**Mean nearest-neighbour distance, density of states near the Fermi level, band gap and work function calculated for sheets that contain sulfur**

Listed below are the mean nearest-neighbour distance, density of states near the Fermi level, band gap and work function of 8 sheets that contain sulfur. The values were calculated with SIESTA 5.4.2 at the LDA level.

| crystal | form | mean nearest-neighbour distance (Å) | DOS within 0.2 eV of the Fermi level (states/eV per atom) | band gap (eV) | work function (eV) |
|---|---|---|---|---|---|
| NbS2 | parallel, S over a hollow | 2.4549 | 0.836 | 0.00 | 6.180 |
| TaS2 | turned 180°, S over S | 2.4451 | 0.739 | 0.00 | 6.262 |
| TiSeS | 2 layers | 2.4357 | 0.246 | 0.00 | 5.822 |
| Hf2VS6 | single layer | 2.4239 | 0.467 | 0.00 | 5.995 |
| NbWS4 | 2 layers | 2.4042 | 0.495 | 0.00 | 6.122 |
| TiS2 | 5 layers | 2.3930 | 0.211 | 0.00 | 5.907 |
| Ta2PdS6 | 2 layers | 2.3830 | 0.145 | 0.00 | 5.831 |
| Nb2CS2 | 2 layers | 2.3163 | 0.269 | 0.00 | 5.726 |

The upper end of the mean nearest-neighbour distance range is occupied by NbS2 (2.4549 Å) and the lower end by Nb2CS2 (2.3163 Å). In most cases, the mean nearest-neighbour distance is larger where the density of states near the Fermi level is higher. This tendency is not followed by NbWS4 and TiSeS. Although the density of states near the Fermi level of NbWS4 is higher (0.495 states/eV per atom against 0.246 states/eV per atom), its mean nearest-neighbour distance of 2.4042 Å is smaller than the 2.4357 Å of TiSeS.